Table: formation energy and volume per atom, crystals that contain gallium

The table lists formation energy and volume per atom for 9 crystals that contain gallium, all calculated with PBEsol in VASP 6.6.1.

```
crystal,formation energy (eV/atom),volume per atom (Å³)
GaCo2 (Cmmm),0.001,11.30
Sc3GaN4 (Pmmm),-1.569,10.81
AlGaIn4Sb2As4 (P3m1),-0.175,28.48
AlGaInSbAs2 (C2),-0.219,26.43
ScNbGa4 (F222),-0.271,16.92
Al2Ga3InAs4N2 (Cm),-0.371,18.77
Al2GaN3 (Cmc2_1),-1.220,10.76
Ga2In2Sb3P (Cm),-0.095,29.09
Zn4GaCuO6 (P2/m),-1.261,9.89
```

Most crystals with a higher formation energy have a larger volume per atom too, but the trend is not strict. Compare GaCo2 with AlGaInSbAs2: GaCo2 has the higher formation energy (0.001 eV/atom against -0.219 eV/atom) but the smaller volume per atom (11.30 Å³ against 26.43 Å³). Taking only the 3 crystals that contain nitrogen gives a mean formation energy of -1.053 eV/atom. All other entries give -0.337 eV/atom. The highest formation energy in the table is that of GaCo2 (0.001 eV/atom), the lowest that of Sc3GaN4 (-1.569 eV/atom).